**Mean nearest-neighbour distance and density of crystals of space group Pmmn**

Using VASP with r2SCAN+rVV10, we calculated the mean nearest-neighbour distance and density of 11 crystals of space group Pmmn. The table summarises these values. We should keep in mind that the mean atomic mass comes from the formula alone, not from the calculations.

```
crystal,mean nearest-neighbour distance (Å),mean atomic mass (u),density (g/cm³)
AlClO,2.00,26.14,2.97
AgRu,2.68,104.47,11.42
TiBrO,2.20,47.92,4.45
TiBrN,2.20,47.26,4.30
RuB2,1.93,40.90,7.59
Cu3Sn,2.61,77.34,9.23
CrSBr,2.43,54.65,4.10
CrClO,2.09,34.48,3.64
NiSi,2.33,43.39,6.41
TaNbN2,2.19,75.47,11.74
ScInN2,2.25,46.95,6.49
```

AgRu has the largest mean nearest-neighbour distance of the table, 2.68 Å. At the other end is RuB2, with 1.93 Å. There is a general tendency for the mean atomic mass to be higher in crystals whose mean nearest-neighbour distance is larger. Not every pair follows this. Although NiSi has a larger mean nearest-neighbour distance than TaNbN2 (2.33 Å against 2.19 Å), its mean atomic mass is lower (43.39 u against 75.47 u).